This table collects the band gap, layer spacing and interlayer binding energy of 7 sheets that contain indium. Each value was calculated in CP2K with LDA.

| crystal | form | band gap (eV) | layer spacing (Å) | binding energy of the two layers (J/m²) |
|---|---|---|---|---|
| InTe | turned 180°, Te over Te | 1.232 | 9.62 | 0.069 |
| InSe | parallel, Se over Se | 1.202 | 9.05 | 0.075 |
| In2SeS | parallel, S over Se | 1.249 | 8.89 | 0.076 |
| YInCl2 | parallel, Cl over Cl | 0.000 | 9.27 | 0.116 |
| InPN2 | turned 180°, N over a hollow | 0.000 | 7.28 | 0.143 |
| GaInSe2 | parallel, Se over Ga | 0.998 | 8.10 | 0.153 |
| GaInTe2 | turned 180°, Te over In | 0.774 | 8.57 | 0.157 |

Crystals with a higher interlayer binding energy tend to have a smaller layer spacing. GaInTe2 and InPN2 run against this tendency. GaInTe2 has the higher interlayer binding energy of the two (0.157 J/m² and 0.143 J/m²), while its layer spacing is larger (8.57 Å and 7.28 Å). The largest layer spacing in the table belongs to InTe (9.62 Å), the smallest to InPN2 (7.28 Å).